Crystals that contain titanium: Drude plasma energy and density

This screening covers 9 crystals that contain titanium. For each crystal, the Drude plasma energy and density were computed at the r2SCAN level using the unnamed plane-wave code.

<table>
<tr><th>crystal</th><th>Drude plasma energy (eV)</th><th>density (g/cm³)</th></tr>
<tr><td>ZrTi (P-6m2)</td><td>3.22</td><td>5.670</td></tr>
<tr><td>Ti3Ga (Cu3Au type)</td><td>3.47</td><td>5.507</td></tr>
<tr><td>Hf2TiMoN2 (Amm2)</td><td>3.50</td><td>10.670</td></tr>
<tr><td>TiIrRuGe (P4mm)</td><td>3.68</td><td>11.943</td></tr>
<tr><td>Ti2CN (R3m)</td><td>4.20</td><td>4.053</td></tr>
<tr><td>Ti2VC3 (Immm)</td><td>4.72</td><td>5.223</td></tr>
<tr><td>TiTaRuW (F-43m)</td><td>5.30</td><td>13.718</td></tr>
<tr><td>TiGa3 (P4/mmm)</td><td>5.42</td><td>6.407</td></tr>
<tr><td>Ti2NbCN2 (I4mm)</td><td>6.72</td><td>6.230</td></tr>
</table>

Of all crystals listed, TiTaRuW has the highest density (13.718 g/cm³). Ti2CN has the lowest density (4.053 g/cm³). Density and Drude plasma energy show no clear relation in this table. Averaged over the 3 crystals that contain carbon, the density is 5.169 g/cm³. Averaged over the rest, it is 8.986 g/cm³.